I ran PBE+rVV10L calculations in VASP for 9 crystals of space group P3m1, and the table gives the resulting minimum optical phonon frequency, maximum zone-centre phonon frequency without LO shift and band gap. The mean atomic mass follows from the formula alone and was not calculated.

| crystal | mean atomic mass (u) | min. optical phonon at Γ (cm⁻¹) | max. phonon at Γ, no LO shift (cm⁻¹) | band gap (eV) |
|---|---|---|---|---|
| AlBN2 | 16.45 | 303 | 1005.71 | 4.167 |
| InAlN2 | 42.45 | 142 | 697.59 | 0.849 |
| GaAlN2 | 31.18 | 181 | 689.59 | 2.700 |
| ScAlN2 | 24.99 | 202 | 658.72 | 3.111 |
| Zn2NCl | 45.05 | 72 | 579.07 | 0.000 |
| Zn2IN | 67.92 | 62 | 573.89 | 0.150 |
| Si5Sn | 43.19 | 64 | 479.26 | 0.000 |
| AlInSbAs | 84.62 | 39 | 334.73 | 0.000 |
| Zn2TeSe | 84.33 | 41 | 204.28 | 0.426 |

The minimum optical phonon frequency and the band gap broadly rise together. Crystals with a higher minimum optical phonon frequency mostly also have a larger band gap. One departure from the trend: Zn2NCl has a higher minimum optical phonon frequency than Zn2TeSe (72 cm⁻¹ versus 41 cm⁻¹), while its band gap is smaller (0.000 eV versus 0.426 eV). The 5 crystals that contain aluminium have a mean band gap of 2.165 eV, against 0.144 eV for the others.